Overview of density of states near the Fermi level, Poisson's ratio and Debye temperature in crystals that contain iridium

For 18 crystals that contain iridium, the density of states near the Fermi level, Poisson's ratio and Debye temperature were calculated with PBEsol using the unnamed code, and the results are given below.

<table>
<tr><th>crystal</th><th>DOS within 0.2 eV of the Fermi level (states/eV per atom)</th><th>Poisson's ratio</th><th>elastic Debye temperature (K)</th></tr>
<tr><td>Al6Cu3Ir (P3m1)</td><td>0.181</td><td>0.2379</td><td>490.0</td></tr>
<tr><td>Ir3Ru3W2 (P-6m2)</td><td>0.503</td><td>0.2457</td><td>478.7</td></tr>
<tr><td>NiIrSi2 (Pmm2)</td><td>0.284</td><td>0.3019</td><td>450.4</td></tr>
<tr><td>IrMo (R-3m)</td><td>0.793</td><td>0.2762</td><td>442.7</td></tr>
<tr><td>PtIrW2 (Pmm2)</td><td>0.474</td><td>0.2612</td><td>411.4</td></tr>
<tr><td>NbIr2Mo5 (P-4m2)</td><td>1.134</td><td>0.3227</td><td>404.6</td></tr>
<tr><td>TiAlNiIr (P4mm)</td><td>0.819</td><td>0.3323</td><td>389.0</td></tr>
<tr><td>PdIr3 (Cu3Au type)</td><td>1.577</td><td>0.2946</td><td>388.9</td></tr>
<tr><td>AlNiCuIr (Pmmm)</td><td>0.434</td><td>0.3319</td><td>388.2</td></tr>
<tr><td>NbIr (P4/mmm)</td><td>0.804</td><td>0.3162</td><td>371.8</td></tr>
<tr><td>Al2RhIr (P3m1)</td><td>0.696</td><td>0.3374</td><td>347.3</td></tr>
<tr><td>TiTaIr2 (P4/mmm)</td><td>0.657</td><td>0.3258</td><td>342.8</td></tr>
<tr><td>PtIrSi (half-Heusler)</td><td>0.290</td><td>0.3325</td><td>341.6</td></tr>
<tr><td>IrRuSiGe (P4mm)</td><td>0.469</td><td>0.3817</td><td>318.6</td></tr>
<tr><td>Ta2IrW (P4/mmm)</td><td>0.628</td><td>0.3511</td><td>291.6</td></tr>
<tr><td>ThIr2 (cubic Laves)</td><td>0.947</td><td>0.3295</td><td>273.2</td></tr>
<tr><td>CuIr2 (I4/mcm)</td><td>1.399</td><td>0.4101</td><td>243.4</td></tr>
<tr><td>ThIr (Cmcm)</td><td>0.598</td><td>0.4221</td><td>149.3</td></tr>
</table>

Where the Poisson's ratio is higher, the Debye temperature is usually lower. Al2RhIr has a higher Poisson's ratio than ThIr2 (0.3374 against 0.3295), yet its Debye temperature is higher: 347.3 K against 273.2 K. Another counterexample is found in TiAlNiIr and NbIr. With 0.3323, TiAlNiIr has a higher Poisson's ratio than NbIr with 0.3162, while its Debye temperature (389.0 K) is higher than that of NbIr (371.8 K). The Debye temperature ranges from 149.3 K for ThIr to 490.0 K for Al6Cu3Ir.